Calculated maximum gap near the Fermi level, change in volume per atom and distance to the site's neighbours of arsenic-doped crystals

The values in the table are the maximum gap near the Fermi level, change in volume per atom and distance to the site's neighbours of 12 arsenic-doped crystals, each calculated with r2SCAN+D3(BJ)-ATM in the unnamed code.

```
crystal   crystal structure                      defect  max. gap near the Fermi level (eV)  change in volume (%)  mean distance to neighbours (Å)
CaO               rock salt  As-doped, cell of 32 atoms                                 2.7                 5.917                             2.64
TiO2                   Pnma  As-doped, cell of 24 atoms                                 0.7                 5.452                             2.48
Sc4C3                 I-43d  As-doped, cell of 28 atoms                                 0.4                 4.657                             2.51
CuBC4N4               P-43m  As-doped, cell of 40 atoms                                 2.8                 3.527                             1.64
CuPN2                 I-42d  As-doped, cell of 40 atoms                                 2.1                 1.478                             1.79
ZnS                  P6_3mc  As-doped, cell of 48 atoms                                 1.2                 1.301                             2.56
Ga2TeS2              I4_1md  As-doped, cell of 30 atoms                                 2.0                 1.113                             2.42
Cd3SeS2                  Cm  As-doped, cell of 36 atoms                                 1.1                −0.187                             2.58
ZnCdSe2                P3m1  As-doped, cell of 36 atoms                                 1.3                −0.292                             2.45
Zr3Se4S2                 R3  As-doped, cell of 36 atoms                                 0.7                −0.604                             2.65
Sb2TeSe2                R3m  As-doped, cell of 35 atoms                                 0.5                −0.848                             2.91
Bi2TeI                 R-3m  As-doped, cell of 32 atoms                                 0.3                −2.523                             2.83
```

Broadly, the crystals with the larger distances to the site's neighbours were those with the smaller maximum gaps near the Fermi level. A counterexample came from As-doped CaO and As-doped TiO2: with 2.64 Å the distance to the site's neighbours of As-doped CaO was larger than the 2.48 Å of As-doped TiO2, but its maximum gap near the Fermi level of 2.7 eV was larger than 0.7 eV. The distance to the site's neighbours hardly separated As-doped CaO from As-doped Zr3Se4S2 (2.64 Å against 2.65 Å). The maximum gap near the Fermi level did, at 2.7 eV against 0.7 eV.